We calculated the band gaps for 6 crystals that contain germanium, using PBEsol+SOC in GPAW, and collected the results in the table that follows. The starting point is a set of structures relaxed with rev-vdW-DF2, a different method from the one behind these results. Keep in mind that the mean atomic mass is fixed by the formula and isn't calculated.

| crystal | structure | mean atomic mass (u) | band gap (eV) |
|---|---|---|---|
| Ge2Sn3C | P3m1 | 85.57 | 0.000 |
| GeSe | Pnma | 75.80 | 0.543 |
| Ge4Se3S | Pm | 69.94 | 0.684 |
| Ge2SeS | Pmc2_1 | 64.07 | 0.818 |
| Ge4SeS3 | Pm | 58.21 | 0.860 |
| GeS | Pnma | 52.34 | 0.981 |

The ranking by band gap turns into the ranking by mean atomic mass once you read it backwards, for the whole table. If you run down the column, GeS has the largest band gap at 0.981 eV, and Ge2Sn3C has the smallest at 0.000 eV.